Mean nearest-neighbour distance and density computed for crystals of space group P6_3/mmc that contain germanium

For 7 crystals of space group P6_3/mmc that contain germanium, mean nearest-neighbour distance and density were calculated with AM05 using VASP and are tabulated below. The formula alone gives the mean atomic mass. It is not a calculated result.

\begin{tabular}{lrrr}
\hline
crystal & mean nearest-neighbour distance (Å) & mean atomic mass (u) & density (g/cm³) \\
\hline
GeO2 & 1.72 & 34.9 & 2.784 \\
Mn3Ge & 2.47 & 59.4 & 8.607 \\
Ni2Ge & 2.36 & 63.3 & 9.227 \\
Mo2GeC & 2.25 & 69.1 & 8.851 \\
Ge & 2.47 & 72.6 & 5.194 \\
Pd2Ge & 2.57 & 95.2 & 10.857 \\
Pt2Ge & 2.57 & 154.3 & 16.878 \\
\hline
\end{tabular}

A higher mean atomic mass tends to go with a larger mean nearest-neighbour distance, with some exceptions. The trend does not hold for Mo2GeC and Mn3Ge. Mo2GeC has the higher mean atomic mass, 69.1 u against 59.4 u, but its mean nearest-neighbour distance is smaller, 2.25 Å against 2.47 Å.